For 10 crystals of two elements, we compute the band gap, formation energy and mean nearest-neighbour distance with PBE+D3(BJ), using the unnamed code, and collect the results in the table below.

| crystal | structure | band gap (eV) | formation energy (eV/atom) | mean nearest-neighbour distance (Å) |
|---|---|---|---|---|
| LaTe2 | Pa-3 | 0.000 | -1.0055 | 3.1986 |
| In4Te3 | R-3m | 0.000 | -0.2537 | 3.0669 |
| Bi3Se4 | R-3m | 0.000 | -0.3270 | 2.9122 |
| AgRu3 | Cu3Au type | 0.000 | 0.6103 | 2.7235 |
| GaS | NiAs type | 0.000 | -0.4909 | 2.6192 |
| BeBr2 | Ibam | 5.337 | -1.1779 | 2.1884 |
| ZrO2 | CdI2 type | 3.974 | -3.2083 | 2.1169 |
| SnO2 | I-42d | 2.262 | -1.2998 | 1.9671 |
| SiO2 | I-42d | 5.929 | -2.7927 | 1.6256 |
| NbH5 | I4/m | 0.000 | 0.5258 | 1.5033 |

The band gap and the formation energy mostly move in opposite directions: a larger band gap usually comes with a lower formation energy. The trend breaks for BeBr2 and ZrO2. Although the band gap of BeBr2 is larger (5.337 eV, compared with 3.974 eV for ZrO2), the formation energy of BeBr2 is higher (-1.1779 eV/atom, compared with -3.2083 eV/atom).

Taking the 3 crystals that contain oxygen as one group, we obtain a mean formation energy of -2.4336 eV/atom. The other crystals give -0.3027 eV/atom. AgRu3 has the highest formation energy in the table (0.6103 eV/atom), and ZrO2 has the lowest formation energy (-3.2083 eV/atom).